Calculated lattice parameter b, volume per atom and lattice parameter c for crystals of space group P1 that contain arsenic

This table holds lattice parameter b, volume per atom and lattice parameter c of 7 crystals of space group P1 that contain arsenic, each computed with PET-OMAD-S+D3(BJ) using UPET.

```
crystal         b (Å)  volume per atom (Å³)   c (Å)
Al2In2SbAs2P     8.33                 25.20  10.126
AlIn3As2P2       8.23                 24.62   8.226
Al2In4B2Sb3As5   7.16                 23.94   8.040
Al5In3As4P4      8.01                 22.74   8.006
Al5Ga3In4As6P6   7.67                 22.50  10.564
AlGa7In4As6P6    7.66                 22.43  10.563
Al3InAs2P2       7.94                 22.16   7.937
```

Across these entries the lattice parameter c and the volume per atom vary without a clear pattern between them. The lattice parameter c is largest for Al5Ga3In4As6P6 and smallest for Al3InAs2P2, at 10.564 Å and 7.937 Å.